### Table of net spin moments per atom for crystals of space group C2 that contain oxygen

Net spin moments per atom of 10 crystals of space group C2 that contain oxygen, from r2SCAN calculations in VASP 6.6.1. The structures used had been relaxed with PBE+U. Unlike the other columns, mean atomic mass follows directly from the formula.

| crystal | mean atomic mass (u) | net moment per atom (μB) |
|---|---|---|
| NaCoP2O7 | 23.3 | 0.00 |
| Na7Mn5O12 | 26.2 | 0.75 |
| Mg2VFeO5 | 26.2 | 0.22 |
| CaV2SiO6 | 26.6 | 0.40 |
| YFeSi2O7 | 28.4 | 0.00 |
| LiV2InO7 | 30.5 | 0.00 |
| Ca6Y2Co4O15 | 33.1 | 0.00 |
| CaCo3Ge4O12 | 35.0 | 0.45 |
| Sr3FeGe5O14 | 39.4 | 0.18 |
| CsMnSe2O8 | 39.5 | 0.00 |

No clear link between net spin moment per atom and mean atomic mass appears here.